This table covers 8 crystals of space group P2_1/m that contain nitrogen. For each one it gives the lattice parameter b, density and lattice parameter c. We calculated these with PET-OMat-S, using UPET 0.3.1.

| crystal | b (Å) | density (g/cm³) | c (Å) |
|---|---|---|---|
| Hf2VN3 | 3.1685 | 11.44 | 7.649 |
| Zr2HfN3 | 3.2309 | 9.31 | 7.917 |
| Hf3CN2 | 3.2360 | 13.30 | 7.919 |
| Ge2SiN4 | 3.0456 | 4.54 | 7.967 |
| Si2PbN4 | 3.1090 | 5.72 | 8.355 |
| Sc3AlN4 | 3.1235 | 4.19 | 10.347 |
| Ta4CN | 3.1049 | 15.12 | 10.752 |
| YIn3N4 | 3.3910 | 7.54 | 11.141 |

The lattice parameter b is largest for YIn3N4, at 3.3910 Å. It is smallest for Ge2SiN4, at 3.0456 Å. For these crystals, the lattice parameter b does not follow the density in any clear way.